The table lists 14 crystals of three elements together with their density, volume per atom and Debye temperature. All values were calculated with SevenNet-l3i5 in SevenNet.

| crystal | structure | density (g/cm³) | volume per atom (Å³) | elastic Debye temperature (K) |
|---|---|---|---|---|
| ZrHfN2 | C2 | 10.3 | 12.0 | 499.96 |
| HfWO4 | Pc | 10.0 | 11.7 | 390.61 |
| CoCu5Sn6 | R-3 | 8.0 | 18.8 | 193.03 |
| Fe2Te3S | Pm | 7.4 | 19.6 | 271.75 |
| Ti2MnCo | P4/mmm | 6.6 | 13.2 | 403.51 |
| LaTeO | Cmce | 6.6 | 23.7 | 243.38 |
| AlInO3 | R32 | 5.8 | 10.9 | 571.15 |
| Fe2Si3Ge | I4mm | 5.7 | 13.0 | 433.69 |
| Ge4TeSe3 | Cmmm | 5.7 | 23.9 | 277.20 |
| LaAlSe3 | cubic perovskite | 5.6 | 24.0 | 301.66 |
| GeSeS | P4/mbm | 4.6 | 21.9 | 245.97 |
| Ge2SnS3 | P-3m1 | 4.6 | 21.8 | 299.25 |
| Y2Si2Se7 | C2/m | 4.1 | 29.2 | 214.21 |
| Mg3ZnF8 | Cmmm | 3.5 | 11.5 | 531.49 |

Next we compare the volume per atom with the Debye temperature. Crystals with a larger volume per atom mostly have a lower Debye temperature. An example against the trend is LaAlSe3 compared with CoCu5Sn6. With 24.0 Å³ against 18.8 Å³, LaAlSe3 has the larger volume per atom. Its Debye temperature, however, is higher: 301.66 K against 193.03 K. We now average the Debye temperature over two groups. For the 4 crystals that contain selenium, the mean is 259.76 K. For all others it is 383.78 K. The Debye temperature ranges from 193.03 K for CoCu5Sn6 to 571.15 K for AlInO3. So AlInO3 has the highest value, and CoCu5Sn6 has the lowest.